# Crystals of space group I-4m2, with computed effective electron mass and band gap

The table below lists the effective electron mass and band gap of 14 crystals of space group I-4m2, as calculated with PBEsol in SIESTA 5.4.2. The geometries were taken from an earlier relaxation carried out with r2SCAN. The mean atomic mass is not a result of the calculations but follows directly from the chemical formula.

\begin{tabular}{lrrr}
\hline
crystal & electron mass (mₑ) & band gap (eV) & mean atomic mass (u) \\
\hline
Cd5TeSe2S2 & 0.067 & 0.509 & 91.17 \\
Zn4CdO5 & 0.093 & 0.411 & 45.39 \\
YScIn2N4 & 0.180 & 1.139 & 52.44 \\
MgZn4O5 & 0.189 & 1.181 & 36.58 \\
Mg5Te4S & 0.195 & 2.241 & 66.40 \\
B3AsP2 & 0.327 & 1.030 & 28.22 \\
Mg4CdO5 & 0.331 & 1.814 & 28.96 \\
CsAlF4 & 0.538 & 6.746 & 39.31 \\
KAlF4 & 0.576 & 6.517 & 23.68 \\
NbAlSi2O8 & 1.391 & 3.007 & 25.34 \\
NbAlSiGeO8 & 1.711 & 3.183 & 29.05 \\
ScNbSi2O8 & 1.826 & 2.791 & 26.84 \\
LuNbSiGeO8 & 2.351 & 2.811 & 41.38 \\
YNbSiGeO8 & 2.422 & 2.736 & 34.21 \\
\hline
\end{tabular}

At one end of the range lies YNbSiGeO8, whose effective electron mass of 2.422 mₑ is the largest in the table. At the other end lies Cd5TeSe2S2, with 0.067 mₑ. The effective electron mass and the band gap are seen to rise together in most cases, so that crystals with a larger effective electron mass tend to show a larger band gap. The trend does not hold for YNbSiGeO8 and CsAlF4: although YNbSiGeO8 has the larger effective electron mass of the two (2.422 mₑ against 0.538 mₑ), its band gap of 2.736 eV is smaller than the 6.746 eV of CsAlF4. A mean effective electron mass of 1.940 mₑ is obtained for the 5 crystals that contain silicon, and one of 0.277 mₑ for the rest. A calculation with PBEsol usually yields a band gap smaller than the measured one.